The table lists 7 crystals that contain nitrogen with their mean nearest-neighbour distance and density, calculated with MS2 in VASP 6.6.1. The formula alone fixes the mean atomic mass, so this column is not a calculated result.

\begin{tabular}{lrrrr}
\hline
crystal & structure & mean atomic mass (u) & mean nearest-neighbour distance (Å) & density (g/cm³) \\
\hline
Ti5C2N3 & R-3m & 30.54 & 2.127 & 5.2 \\
ScIn3N4 & Pc & 55.68 & 2.137 & 6.0 \\
TiNbCN & P4/mmm & 41.70 & 2.188 & 6.6 \\
Zr2CN & P4/mmm & 52.12 & 2.290 & 6.9 \\
ZrNbCN & P4/mmm & 52.54 & 2.252 & 7.4 \\
HfNbCN & P4/mmm & 74.35 & 2.241 & 10.8 \\
W5MoN6 & P-6m2 & 91.60 & 2.178 & 15.0 \\
\hline
\end{tabular}

A higher density tends to go with a higher mean atomic mass in this table. The tendency does not hold for Zr2CN and ScIn3N4. Although Zr2CN has the higher density, 6.9 g/cm³ compared with 6.0 g/cm³, its mean atomic mass of 52.12 u is lower than the 55.68 u of ScIn3N4. The volume per atom of ScIn3N4 is 15.38 Å³, compared with 12.47 Å³ for Zr2CN. This explains why ScIn3N4 is less dense despite its heavier atoms, because density equals mean atomic mass divided by volume per atom. Of all entries, W5MoN6 has the highest density (15.0 g/cm³) and Ti5C2N3 has the lowest (5.2 g/cm³). Along TiNbCN 6.6 g/cm³, ZrNbCN 7.4 g/cm³, HfNbCN 10.8 g/cm³, where one element is replaced by the next in its group, the density grows step by step.